Crystals that contain tungsten: calculated maximum atomic spin moments

Here are the maximum atomic spin moments I calculated for 11 crystals that contain tungsten, using HSE06 as implemented in the unnamed plane-wave code. I should add that the structures used here had already been relaxed with PBE+D3(BJ). The mean atomic mass is listed only for reference, since it follows from the formula rather than from the calculations.

| crystal | structure | mean atomic mass (u) | max. spin moment of an atom (μB) |
|---|---|---|---|
| ReW3Se8 | P-6m2 | 114 | 0.76 |
| ReW3Se3S5 | P3m1 | 95 | 0.54 |
| VWTe2S2 | P3m1 | 92 | 1.07 |
| VWSe4 | P-6m2 | 92 | 1.16 |
| ReW3Se2S6 | P3m1 | 91 | 0.65 |
| VWSe2S2 | P3m1 | 76 | 1.03 |
| VWSeS3 | P3m1 | 68 | 1.01 |
| VWS4 | P-6m2 | 61 | 0.99 |
| RuWO4 | P-6m2 | 58 | 1.09 |
| V2WMoS8 | P-6m2 | 53 | 0.99 |
| NaTiWO4 | P3m1 | 46 | 0.40 |

- The maximum atomic spin moment ranges from 0.40 μB for NaTiWO4 up to 1.16 μB for VWSe4.
- In this set of crystals, knowing the maximum atomic spin moment tells you little about the mean atomic mass.
- Although the maximum atomic spin moment of VWTe2S2 (1.07 μB) is close to that of RuWO4 (1.09 μB), the two crystals are quite far apart in mean atomic mass, with 92 u against 58 u.
- The mean maximum atomic spin moment is 1.04 μB for the 6 crystals that contain vanadium and 0.69 μB for all the others.